## Crystals that contain magnesium: net spin moments per atom

For 8 crystals that contain magnesium we calculated the net spin moments per atom with r2SCAN+rVV10, using VASP 6.6.1, and the results are collected in the following table. The crystal structures had been relaxed with PBEsol before these calculations. The column with the mean atomic mass needs no calculation, since the formula fixes it.

```
crystal     structure  net moment per atom (μB)  mean atomic mass (u)
LaCeMg2       Heusler                       0.3                 81.91
CeMg2     cubic Laves                       0.4                 62.91
MgTi           P4/mmm                       0.6                 36.09
Mg2Cu3O5         Imm2                       0.3                 31.92
Mg2Co3O5         Imm2                       0.9                 30.54
MgCuO2           P3m1                       0.2                 29.96
MgCoO2           P3m1                       0.8                 28.81
Mg4VN4          P-43m                       0.1                 22.69
```

For these crystals, the net spin moment per atom and the mean atomic mass seem to vary independently of each other. The largest net spin moment per atom belongs to Mg2Co3O5 (0.9 μB). The smallest net spin moment per atom belongs to Mg4VN4 (0.1 μB).